**A table of minimum direct gap and ionisation energy for single layers**

For 11 single layers, the minimum direct gap and ionisation energy were calculated with HSE06@PBE, using GPAW. The results are gathered in the table below. These calculations start from structures that had been relaxed with r2SCAN+D3(BJ), not with the method used for the values themselves.

```
crystal	minimum direct gap (eV)	ionisation energy (eV)
Ge3Sb2O9	5.645	7.336
PbF4	5.198	11.969
ZrMo2O8	5.180	9.988
GeAsSe	2.781	6.179
InS	2.736	6.872
ZrHf2Te2S4	2.039	5.978
WMoSe4	1.964	5.338
ZrHfSe2S2	1.664	6.307
MoTe4Br	1.609	5.391
BiSbTeSe2	1.576	5.831
AsPTe3	1.073	4.699
```

Crystals with a larger minimum direct gap tend to have a higher ionisation energy as well. We should not read too much into this tendency. For ZrHf2Te2S4 the minimum direct gap is 2.039 eV and for ZrHfSe2S2 it is 1.664 eV, so ZrHf2Te2S4 has the larger minimum direct gap. Its ionisation energy, however, is lower, at 5.978 eV against 6.307 eV. The tendency does not hold for WMoSe4 and BiSbTeSe2 either. Of the two, WMoSe4 has the larger minimum direct gap, 1.964 eV against 1.576 eV for BiSbTeSe2, while its ionisation energy, 5.338 eV, is lower than the 5.831 eV found for BiSbTeSe2. Among the crystals in the table, PbF4 has the highest ionisation energy (11.969 eV), and AsPTe3 has the lowest ionisation energy (4.699 eV). If we take the 4 crystals that contain tellurium, their mean ionisation energy is 5.475 eV. For the remaining crystals it is 7.713 eV.